Listed below are 6 crystals of two elements with their effective hole mass and effective electron mass, as obtained from BLYP calculations in SIESTA.

```
crystal         hole mass (mₑ)  electron mass (mₑ)
Ta2O5 (Pbam)             5.138                 0.7
Ta2O5 (Pmmn)             2.250                 0.5
Nb2O5 (Pmmn)             2.232                 0.7
AlN (wurtzite)           0.628                 0.3
SiO2 (Fddd)              2.463                 0.7
SiC (wurtzite)           0.658                 0.4
```

Crystals with a larger effective hole mass tend to have a larger effective electron mass. An exception is Ta2O5 (Pmmn): its effective hole mass is larger than that of Nb2O5 (2.250 mₑ against 2.232 mₑ), but its effective electron mass is smaller (0.5 mₑ against 0.7 mₑ).